Volumes per atom across crystals that contain gallium

This table gives calculated volumes per atom for 14 crystals that contain gallium. The calculations used LDA and were run in GPAW. The mean atomic mass comes straight from the formula, not from the calculations.

```
crystal      structure  volume per atom (Å³)  mean atomic mass (u)
GaTe             P-6m2                 28.65                 98.66
GaIn3SbAs2P         Pm                 26.63                 89.60
Ga2In2SbAs3       Amm2                 26.07                 89.45
GaInSbP           Pmm2                 26.05                 84.32
Ga2SbAs            R3m                 24.97                 84.03
GaAlAs2          P-4m2                 22.36                 61.64
AlGa2InP4         P3m1                 21.17                 50.64
Ga2AsP           F-43m                 21.16                 61.34
Zr3Ga3In2        P-6m2                 19.53                 89.06
GaCuS2           I-42d                 17.98                 49.35
Nb6AlGa           Pm-3                 16.46                 81.77
Ca2TaGaO6         I4/m                 11.25                 42.68
Mn3GaN           Pm-3m                 10.09                 49.71
Al3GaO6             R3                  8.72                 24.67
```

The volume per atom is largest for GaTe (28.65 Å³) and smallest for Al3GaO6 (8.72 Å³). There is a clear tendency here. Where the mean atomic mass is higher, the volume per atom is usually larger too. Compare Zr3Ga3In2 and GaAlAs2. The mean atomic mass is 89.06 u for Zr3Ga3In2 and 61.64 u for GaAlAs2, so Zr3Ga3In2 has the higher mean atomic mass. Still, its volume per atom of 19.53 Å³ is smaller than the 22.36 Å³ of GaAlAs2. Densities from LDA usually come out slightly high, because its volumes are slightly smaller than measured ones.